Table 1 gives calculated values of mean nearest-neighbour distance, minimum direct gap and density for 13 crystals that contain iodine. The calculations used r2SCAN+D4 and were run in VASP 6.6.1. Mean atomic masses are fixed by the composition. They do not depend on the calculations.

| crystal | structure | mean atomic mass (u) | mean nearest-neighbour distance (Å) | minimum direct gap (eV) | density (g/cm³) |
|---|---|---|---|---|---|
| Zn2IN | P3m1 | 68 | 2.14 | 0.6 | 5.8 |
| ZnCdI2Br2 | Pmm2 | 99 | 2.60 | 2.6 | 4.7 |
| HgI | I4/mmm | 164 | 2.70 | 2.2 | 7.5 |
| CdHgI2Br2 | Pmm2 | 121 | 2.71 | 1.9 | 5.4 |
| MgI2 | R-3m | 93 | 2.92 | 4.3 | 4.4 |
| TeI2 | rutile | 127 | 2.99 | 1.0 | 4.2 |
| RbCaIBr2 | Pmma | 82 | 3.04 | 4.2 | 3.5 |
| CaCdI4 | P2/m | 110 | 3.04 | 2.9 | 4.7 |
| CsCaIBr2 | Pmma | 92 | 3.10 | 4.5 | 3.8 |
| BiTeI | P6_3mc | 154 | 3.12 | 1.6 | 6.6 |
| NaI | rock salt | 75 | 3.20 | 4.5 | 3.8 |
| RbI | rock salt | 106 | 3.68 | 4.5 | 3.5 |
| Cs2IBr | P4/mmm | 118 | 3.82 | 4.6 | 4.5 |

The minimum direct gap ranges from 0.6 eV for Zn2IN to 4.6 eV for Cs2IBr. Crystals with a larger minimum direct gap tend to have a larger mean nearest-neighbour distance. The trend does not hold for MgI2 relative to BiTeI. The minimum direct gap is larger for MgI2 (4.3 eV) than for BiTeI (1.6 eV). The mean nearest-neighbour distance of MgI2 (2.92 Å) is nonetheless smaller than that of BiTeI (3.12 Å).